Using the unnamed code with r2SCAN, we calculated the mean nearest-neighbour distance and maximum zone-centre phonon frequency without LO shift of 8 elemental crystals, and the results are collected in the table.

\begin{tabular}{lrrr}
\hline
crystal & structure & mean nearest-neighbour distance (Å) & max. phonon at Γ, no LO shift (cm⁻¹) \\
\hline
Sn & diamond & 2.84 & 188.77 \\
Sn & P6\_3/mmc & 2.84 & 192.30 \\
Ge & P6\_3/mmc & 2.45 & 294.90 \\
Ge & diamond & 2.46 & 295.82 \\
Ge & C2/m & 2.44 & 309.54 \\
Si & diamond & 2.36 & 518.08 \\
Si & C2/m & 2.34 & 542.11 \\
C & P6\_3/mmc & 1.54 & 1327.92 \\
\hline
\end{tabular}

In general, a larger mean nearest-neighbour distance goes with a lower maximum zone-centre phonon frequency without LO shift in this table. Consider Ge (diamond) and Ge (P6_3/mmc). Although the mean nearest-neighbour distance of Ge (diamond) is larger (2.46 Å against 2.45 Å), its maximum zone-centre phonon frequency without LO shift is higher: 295.82 cm⁻¹ against 294.90 cm⁻¹.